### Crystals of four elements: density, formation energy and mean nearest-neighbour distance

For 13 crystals of four elements we compute the density, formation energy and mean nearest-neighbour distance with rVV10, using the unnamed plane-wave code, and collect the results in the table below. The calculations do not produce the mean atomic mass. We obtain it from the formula.

```
crystal     structure  density (g/cm³)  formation energy (eV/atom)  mean atomic mass (u)  mean nearest-neighbour distance (Å)
TeH5C5N3          P-1              2.3                      0.0487                  16.8                                 1.22
GaB2PN2          Amm2              3.1                     −0.2547                  25.1                                 1.59
Si3GeSn2C6      P-62m              3.8                      0.8388                  38.9                                 1.89
TiVMo2S8          P-1              4.1                     −0.9439                  45.6                                 2.41
MgZn2Sn3O6       P3m1              5.2                     −1.5010                  50.6                                 2.10
MgGe2PbO5        P3m1              5.6                     −1.2658                  50.8                                 2.12
AlGaSbP           R3m              4.0                     −0.2418                  62.4                                 2.47
In2CdSnO4        P4mm              6.0                     −1.1040                  65.6                                 2.23
GeSnSeS        Pmc2_1              4.9                     −0.4242                  75.6                                 2.60
WMoTeS3        P2_1/m              6.7                     −0.6982                  83.9                                 2.49
HfPtPbO4         I4mm             10.4                     −1.5759                  92.1                                 2.04
Ge2Te5SeC        P3m1              6.0                      0.4560                  97.1                                 2.79
Nb3WTe4Se4       P3m1              7.1                     −0.4535                 107.4                                 2.71
```

Crystals with a higher mean atomic mass mostly have a larger mean nearest-neighbour distance as well. One exception concerns HfPtPbO4 and TiVMo2S8: HfPtPbO4 has the higher mean atomic mass, 92.1 u compared with 45.6 u, but its mean nearest-neighbour distance, 2.04 Å, is smaller than the 2.41 Å of TiVMo2S8. Among these crystals, Ge2Te5SeC has the largest mean nearest-neighbour distance, 2.79 Å, and TeH5C5N3 the smallest, 1.22 Å.